**Table: minimum direct gap and electron affinity of films that contain tellurium**

For 9 films that contain tellurium, the minimum direct gap and electron affinity were calculated with r2SCAN+rVV10 in VASP. The results are given below. The calculations use geometries relaxed earlier with PBEsol.

| crystal | crystal structure | film | minimum direct gap (eV) | electron affinity (eV) |
|---|---|---|---|---|
| YAgTe2(100) | P-42_1m | 17.3 Å | 0.9 | 4.600 |
| BaTe3(100) | P-42_1m | 15.8 Å | 1.2 | 4.093 |
| GeSnTeSe(11-20) | R3m | 8.3 Å | 0.8 | 4.050 |
| Ge4SnTe5(010) | Cm | 8.4 Å | 0.7 | 4.025 |
| PbTe(110) | rock salt | 4.6 Å | 1.4 | 3.535 |
| Pb5Te4Se(11-20) | R-3m | 4.5 Å | 1.4 | 3.507 |
| BeTe(110) | – | 12 Å, Te at the surface | 2.5 | 3.485 |
| Pb4TeSe2S(100) | I4/mmm | 6.2 Å | 1.4 | 3.017 |
| Mg5TeS4(100) | I-4m2 | 4.1 Å | 1.6 | 2.972 |

In general, a larger electron affinity goes with a smaller minimum direct gap in this table. YAgTe2(100) is an exception to this: its electron affinity is larger than that of Ge4SnTe5(010) (4.600 eV against 4.025 eV), yet its minimum direct gap is larger (0.9 eV against 0.7 eV). A close match in electron affinity (3.507 eV for Pb5Te4Se(11-20), 3.485 eV for BeTe(110)) does not carry over to minimum direct gap, which is 1.4 eV for Pb5Te4Se(11-20) and 2.5 eV for BeTe(110). Across the table, BeTe(110) is at the top end of the minimum direct gap range with 2.5 eV, and Ge4SnTe5(010) is at the bottom end with 0.7 eV.